Worked example: volume per atom and density of crystals of two elements

Using VASP 6.6.1 at the B3LYP level, we computed the volume per atom and density of 8 crystals of two elements. The table collects these results. Unlike the other values, the mean atomic mass needs no calculation beyond the formula.

```
crystal	structure	volume per atom (Å³)	mean atomic mass (u)	density (g/cm³)
NaCl	rock salt	23.04	29.2	2.11
ZnS	zinc blende	20.78	48.7	3.89
CdS	wurtzite	26.74	72.2	4.49
SrO	rock salt	17.67	51.8	4.87
InAs	WC type	30.07	94.9	5.24
CdTe	zinc blende	37.32	120.0	5.34
AlFe	CsCl type	11.77	41.4	5.84
TiSe	CsCl type	17.05	63.4	6.18
```

No crystal in the table exceeds CdTe in volume per atom (37.32 Å³), and none falls below AlFe (11.77 Å³). In most cases, the crystal with the higher mean atomic mass also has the larger volume per atom. A counterexample is found in TiSe and NaCl: 63.4 u against 29.2 u in mean atomic mass, so TiSe has the higher mean atomic mass, but 17.05 Å³ against 23.04 Å³ in volume per atom, so its volume per atom is smaller.